# Maximum zone-centre phonon frequency without LO shift, Debye temperature and Young's modulus of crystals that contain zirconium

The table lists the maximum zone-centre phonon frequency without LO shift, Debye temperature and Young's modulus of 18 crystals that contain zirconium, as calculated with MACE-MPA-0 in MACE 0.3.16.

```
crystal     structure  max. phonon at Γ, no LO shift (cm⁻¹)  elastic Debye temperature (K)  Young's modulus (GPa)
Y2ZrSiO7           Cm                                   891                         409.58                  100.3
Ca2ZrHfO6      P4/mmm                                   828                         548.23                  214.8
Sr2ZrSnO6       Fm-3m                                   777                         533.39                  215.4
BaSrZrTiO6      F-43m                                   773                         514.84                  197.4
KLaZr2O6       P4/mmm                                   761                         531.04                  205.0
ZrGeO4         P4/nbm                                   733                         527.51                  192.0
Zr2NbO6         P-3m1                                   549                         561.78                  232.8
Zr5VN6           C2/m                                   511                         610.83                  311.6
Zr3HfN4          Cmmm                                   490                         556.53                  331.9
Zr7HfN8          C2/m                                   486                         580.31                  329.0
CaZrSeO2       P4/mmm                                   423                         420.65                  124.5
ZrTa2NbSi8       Amm2                                   413                         500.62                  248.2
ZrIr2MoSi2     Pmc2_1                                   398                         407.18                  274.9
ZrNi3Si3Ge         Pm                                   395                         368.80                  119.4
ZrHfPdP        P2_1/m                                   283                         298.31                  139.1
ZrNiGe2        P4/nmm                                   259                         402.33                  178.2
Zr2V3Mn          R-3m                                   200                         326.97                  111.1
Zr2ZnPt          P4mm                                   189                         251.07                  105.7
```

- Values of Debye temperature extend from 251.07 K, calculated for Zr2ZnPt, up to 610.83 K, calculated for Zr5VN6.
- As a rule, crystals whose Debye temperature is higher also have a higher Young's modulus.
- One departure is seen for Y2ZrSiO7, whose Debye temperature of 409.58 K is higher than the 298.31 K of ZrHfPdP, while its Young's modulus of 100.3 GPa is lower than the 139.1 GPa of ZrHfPdP.
- Likewise, KLaZr2O6 is found to have a higher Debye temperature than ZrIr2MoSi2, 531.04 K as opposed to 407.18 K, while its Young's modulus is nevertheless lower, with 205.0 GPa for KLaZr2O6 and 274.9 GPa for ZrIr2MoSi2.